## Mean nearest-neighbour distance and Young's modulus of crystals of space group Pm-3m, as calculated

What you see in the table are the mean nearest-neighbour distance and Young's modulus of 11 crystals of space group Pm-3m, calculated with PBEsol using VASP. Unlike the other columns, the mean atomic mass is fixed by the formula alone.

```
crystal   mean atomic mass (u)  mean nearest-neighbour distance (Å)  Young's modulus (GPa)
TaMo3C4                     65                               2.1815                 485.36
Nb3VC4                      47                               2.1923                 540.40
Sr3NiO4                     48                               2.4800                 138.45
KNa3H4                      14                               2.5282                  39.02
Ca3AsF3                     36                               2.6623                  79.46
As                          75                               2.6936                 104.62
Sr4TeO3                     66                               2.8529                  95.20
Ca3PbSe4                    80                               2.9719                  78.98
K4IF3                       43                               3.0408                  26.62
La4SbAs3                   113                               3.1011                  96.69
K4Br3F                      52                               3.1865                  23.16
```

In general, a larger mean nearest-neighbour distance comes with a lower Young's modulus in this table, with some exceptions. La4SbAs3 and KNa3H4 go against the trend. La4SbAs3 has the larger mean nearest-neighbour distance of the two (3.1011 Å versus 2.5282 Å), but its Young's modulus of 96.69 GPa is higher than the 39.02 GPa we get for KNa3H4.

Of all the crystals here, Nb3VC4 has the highest Young's modulus, at 540.40 GPa, and K4Br3F has the lowest, at 23.16 GPa. A quick split helps here: the 3 crystals that contain potassium come to 29.60 GPa in mean Young's modulus, the others to 202.40 GPa.